# Point defects in crystals that contain zinc and their gap between filled and empty levels, outward shift of the neighbours and maximum shift of a host atom

All entries are calculated values: the gap between filled and empty levels, outward shift of the neighbours and maximum shift of a host atom of 8 point defects in crystals that contain zinc, computed with PBE using the unnamed plane-wave code.

```
crystal      crystal structure                                                                             defect  gap between filled and empty levels (eV)  mean outward shift of neighbours (Å)  max. shift of a host atom (Å)
ZnCd2S3                   Imm2                                                Cd-on-Zn antisite, cell of 30 atoms                                       1.2                                  0.16                            0.2
Zn2CdTe3                  P3m1                                  Cd-on-Zn antisite (site 1 of 2), cell of 24 atoms                                       0.7                                  0.13                            0.2
ZnCd3Te2Se2               P3m1                        Te-on-Se antisite (next to 3 Cd and 1 Zn), cell of 32 atoms                                       0.1                                  0.12                            0.1
RbZn4As3                P4/mmm                                                       Zn vacancy, cell of 31 atoms                                       0.0                                 −0.03                            0.2
ZnAl2Se4                   I-4                                                       Zn vacancy, cell of 34 atoms                                       0.0                                 −0.08                            0.1
ZnCdTe2                    R3m                                                       Zn vacancy, cell of 27 atoms                                       0.0                                 −0.08                            0.3
Zn3CdO4                   P3m1                                  Zn-on-Cd antisite (site 2 of 2), cell of 48 atoms                                       0.2                                 −0.18                            0.2
ZnIn2Se4                   I-4  In vacancy (site 2 of 2), −1% biaxial strain in the (001) plane, cell of 34 atoms                                       0.0                                 −0.65                            0.9
```

For the crystals that contain cadmium, 5 in number, the gap between filled and empty levels averages 0.4 eV. The others average 0.0 eV. Gap between filled and empty levels and outward shift of the neighbours are positively correlated in this set: crystals whose gap between filled and empty levels is larger mostly have a larger outward shift of the neighbours. This does not apply to every pair. The Zn-on-Cd antisite in Zn3CdO4 has a larger gap between filled and empty levels than the Zn vacancy in RbZn4As3 (0.2 eV and 0.0 eV) and nevertheless a smaller outward shift of the neighbours (−0.18 Å and −0.03 Å).